### Computed maximum gap near the Fermi level and substitution energy across point defects in crystals that contain germanium

We report the maximum gap near the Fermi level and substitution energy of 6 point defects in crystals that contain germanium. The values were obtained from r2SCAN+rVV10 calculations in VASP 6.6.1.

| crystal | crystal structure | defect | max. gap near the Fermi level (eV) | substitution energy (eV) |
|---|---|---|---|---|
| GeSe | Pnma | Te-doped, cell of 32 atoms | 0.633 | 1.4 |
| Ge4TeSeS2 | Pm | Bi-doped, cell of 32 atoms | 0.347 | 1.1 |
| GeSb4Te7 | P-3m1 | Si-doped, cell of 48 atoms | 0.230 | 0.8 |
| Ge4SnTe4Se | R3m | I-doped, cell of 30 atoms | 0.465 | 0.5 |
| GeSnTeS | R3m | Bi-doped, cell of 28 atoms | 0.450 | 0.5 |
| GeBi2Se4 | R3m | Sb-doped, cell of 28 atoms | 0.418 | 0.2 |

Te-doped GeSe shows the highest substitution energy, 1.4 eV. At the other end, Sb-doped GeBi2Se4 has the lowest substitution energy, 0.2 eV. We find no clear link between the substitution energy and the maximum gap near the Fermi level in this set.

Only neutral defects are treated. The energies assume that atoms are exchanged with the pure elements.